## Density of states near the Fermi level and net spin moment per atom of films with (111) faces

The values below are calculated, not measured. They give the density of states near the Fermi level and net spin moment per atom of 15 films with (111) faces, from LDA (VWN) runs in FLEUR. The crystal structures were relaxed beforehand with PBE.

| crystal | crystal structure | film | DOS within 0.2 eV of the Fermi level (states/eV per atom) | net moment per atom (μB) |
|---|---|---|---|---|
| Fe(111) | bcc | 12.2 Å | 1.238 | 2.32 |
| Co(111) | – | 14 Å, Co at the surface | 1.151 | 1.64 |
| Fe5Co6Ni9(111) | – | 10 Å, Co at the surface | 1.044 | 1.49 |
| Co5Ni2(111) | – | 14 Å, Ni at the surface | 1.287 | 1.36 |
| Co5Rh2(111) | – | 14 Å, Rh at the surface | 1.351 | 1.29 |
| Co5Pt2(111) | – | 14 Å, Pt at the surface | 1.093 | 1.26 |
| FeNi3(111) | – | 10 Å, Ni at the surface | 0.927 | 1.20 |
| Fe5Ni9Pt6(111) | – | 10 Å, Pt at the surface | 0.864 | 1.10 |
| Fe5Ni9Pd6(111) | – | 10 Å, Pd at the surface | 0.853 | 1.09 |
| MnPt3(111) | Cu3Au type | 11.3 Å | 0.990 | 1.09 |
| FePd3(111) | Cu3Au type | 6.7 Å | 1.027 | 1.03 |
| VAg3(111) | Cu3Au type | 9.5 Å | 1.015 | 0.85 |
| CoPd3(111) | Cu3Au type | 4.5 Å | 1.643 | 0.77 |
| Ni(111) | fcc | 8.1 Å | 1.906 | 0.66 |
| VPt3(111) | Cu3Au type | 4.5 Å | 0.995 | 0.00 |

For these crystals, the density of states near the Fermi level and the net spin moment per atom do not seem to be related.